### Calculated elastic constant C44, volume per atom and Young's modulus of crystals of space group P3m1

Calculated with PET-OMat-S in UPET, the elastic constant C44, volume per atom and Young's modulus of 6 crystals of space group P3m1 are summarized in the following table. Mean atomic masses were taken from the formulas and are not results of the calculations.

| crystal | C44 (GPa) | volume per atom (Å³) | mean atomic mass (u) | Young's modulus (GPa) |
|---|---|---|---|---|
| Be2CdHgTe4 | 15.6 | 29.266 | 105.2 | 48 |
| Be2CdHgSe4 | 23.2 | 23.370 | 80.9 | 62 |
| Be2CdHgS4 | 25.3 | 20.097 | 57.4 | 69 |
| In6AsP5 | 25.7 | 26.965 | 76.6 | 76 |
| Ga3InAsN3 | 50.2 | 15.431 | 55.1 | 136 |
| ZrTiRuN3 | 126.5 | 10.500 | 47.0 | 284 |

Every crystal holds the same place in the ordering by elastic constant C44 as in the ordering by Young's modulus. For the 3 entries that contain cadmium, the mean Young's modulus is 60 GPa, against 165 GPa for the others.